Calculated mean nearest-neighbour distance and minimum direct gap of crystals of three elements

The following table holds calculated values. It gives the mean nearest-neighbour distance and minimum direct gap for 16 crystals of three elements. The calculations used r2SCAN+rVV10 in the unnamed code.

| crystal | structure | mean nearest-neighbour distance (Å) | minimum direct gap (eV) |
|---|---|---|---|
| Mg5ZnTe6 | P-31m | 2.929 | 0.3 |
| HfPdS4 | P2/m | 2.443 | 0.7 |
| GaBP2 | P-6m2 | 2.079 | 0.9 |
| W2Te3Se | P3m1 | 2.663 | 0.9 |
| MgZn3O4 | P3m1 | 1.965 | 1.6 |
| Ga2SeS | P-6m2 | 2.393 | 1.6 |
| ZrSnS4 | P-3m1 | 2.569 | 1.9 |
| SnPbBr4 | P4/nmm | 2.926 | 2.0 |
| CaZnO2 | P3m1 | 2.022 | 2.1 |
| CaZnO2 | P-4m2 | 2.061 | 2.4 |
| PbZrO3 | Imma | 2.198 | 2.6 |
| SnHCl2 | P2_1/c | 2.022 | 3.7 |
| TaAlO4 | Pc | 1.863 | 3.9 |
| NbGaO4 | C2/m | 1.881 | 4.3 |
| TaInO4 | P2/c | 1.959 | 4.5 |
| CaGeO3 | R-3 | 1.957 | 5.1 |

Where the mean nearest-neighbour distance is larger, the minimum direct gap is usually smaller. Compare PbZrO3 with MgZn3O4. The mean nearest-neighbour distance is larger for PbZrO3 (2.198 Å against 1.965 Å). The minimum direct gap is larger for PbZrO3 (2.6 eV against 1.6 eV). This runs against the tendency. Among these crystals, the minimum direct gap is largest for CaGeO3 (5.1 eV). It is smallest for Mg5ZnTe6 (0.3 eV). The 8 crystals that contain oxygen have a mean minimum direct gap of 3.3 eV. The remaining crystals have a mean of 1.5 eV. In mean nearest-neighbour distance, MgZn3O4 and TaInO4 hardly differ (1.965 Å and 1.959 Å). In minimum direct gap they differ clearly (1.6 eV and 4.5 eV).